For 14 films with (001) faces, the work function and density of states near the Fermi level were calculated with r2SCAN in GPAW and collected in the table below. The crystal structures had been relaxed with PBEsol before these calculations.

| crystal | crystal structure | film | work function (eV) | DOS within 0.2 eV of the Fermi level (states/eV per atom) |
|---|---|---|---|---|
| HfNbC2(001) | – | 9 Å, Hf at the surface | 3.5 | 0.26 |
| TaC(001) | – | 9 Å, Ta at the surface | 3.4 | 0.29 |
| NbC(001) | rock salt | 11.1 Å | 3.6 | 0.33 |
| NiPdSi2(001) | P2_1/m | 17.5 Å | 4.7 | 0.34 |
| AlPt(001) | P2_13 | 4.9 Å | 4.7 | 0.49 |
| InP(001) | rock salt | 16.4 Å | 4.7 | 0.51 |
| WC(001) | Cmcm | 8.9 Å | 4.6 | 0.53 |
| VC(001) | – | 8 Å, V at the surface | 4.2 | 0.58 |
| NiS2(001) | Pa-3 | 11.0 Å | 5.0 | 0.64 |
| TiSiGe(001) | C2/c | 4.3 Å | 3.8 | 0.65 |
| TaSi2(001) | I4/mmm | 4.1 Å | 4.4 | 0.66 |
| WMo2(001) | – | 13 Å, Mo at the surface | 4.6 | 0.69 |
| K(001) | bcc | 13.0 Å | 2.1 | 0.76 |
| Mo(001) | bcc | 9.4 Å | 3.8 | 0.89 |

Of all entries, NiS2(001) had the largest work function, at 5.0 eV, and K(001) the smallest, at 2.1 eV. The table showed no evident trend linking the work function to the density of states near the Fermi level.